# Mean nearest-neighbour distance and band gap of crystals of space group Pmmm that contain fluorine

So what's in the table: 6 crystals of space group Pmmm that contain fluorine, with mean nearest-neighbour distance and band gap for each, worked out using PBE in SIESTA.

| crystal | mean nearest-neighbour distance (Å) | band gap (eV) |
|---|---|---|
| Hf2Pb2N3F3 | 2.270 | 0.00 |
| Mg3CdF8 | 2.055 | 4.77 |
| Sn2BrNF4 | 2.198 | 0.00 |
| KAlAgF5 | 2.067 | 3.23 |
| Sn2NClF4 | 2.165 | 0.00 |
| TaNbO4F2 | 1.970 | 1.03 |

Mean nearest-neighbour distance and band gap mostly pull in opposite directions in this table. One exception is Mg3CdF8 against TaNbO4F2: Mg3CdF8 has the larger mean nearest-neighbour distance (2.055 Å versus 1.970 Å), but its band gap is larger, 4.77 eV versus 1.03 eV. Of all the crystals listed, Hf2Pb2N3F3 comes out with the largest mean nearest-neighbour distance, 2.270 Å, while TaNbO4F2 has the smallest, 1.970 Å.

These calculations don't show which of the crystals can be made. A few of them are known only on paper.